Calculated mean nearest-neighbour distance and band gap of 19 crystals that contain indium are collected in the table. All values were obtained with r2SCAN in VASP.

\begin{tabular}{lrr}
\hline
crystal & mean nearest-neighbour distance (Å) & band gap (eV) \\
\hline
InTl7Te4 (P3m1) & 3.17 & 0.25 \\
Mg6InCd (P-6m2) & 3.10 & 0.00 \\
InAgI2 (I4/mcm) & 3.07 & 1.05 \\
GaIn3Te4 (Pmmm) & 3.06 & 0.00 \\
InGeSnSb3Te8 (Pm) & 2.94 & 0.00 \\
InTe (I4/mmm) & 2.90 & 0.00 \\
InAu4Sn (R3) & 2.82 & 0.00 \\
In2CdGeSb4 (I-42m) & 2.73 & 0.00 \\
Al2In2Sb3As (R3m) & 2.65 & 0.00 \\
Al5InSb5As (Cm) & 2.62 & 0.96 \\
Ga5InSb4As2 (Cm) & 2.56 & 0.00 \\
Al5InSb2As4 (Pm) & 2.51 & 1.00 \\
Sc2GaInS6 (R3) & 2.49 & 2.03 \\
YSc2In3N6 (C2/m) & 2.28 & 2.26 \\
NbInPb2O6 (P4/mmm) & 2.16 & 1.29 \\
InCu2BS4 (I-4) & 2.11 & 1.58 \\
ZnGa2In2CdO8 (Pm) & 2.01 & 1.41 \\
Ga3InN4 (P6\_3mc) & 1.98 & 1.51 \\
Al3InP2O10 (P1) & 1.67 & 4.18 \\
\hline
\end{tabular}

Averaged over the 3 crystals that contain oxygen, the band gap is 2.29 eV, against 0.67 eV for the other crystals. The band gap mostly decreases as the mean nearest-neighbour distance increases. InAgI2 departs from this trend. Its mean nearest-neighbour distance is larger than that of Ga5InSb4As2 (3.07 Å against 2.56 Å), yet its band gap is larger (1.05 eV against 0.00 eV).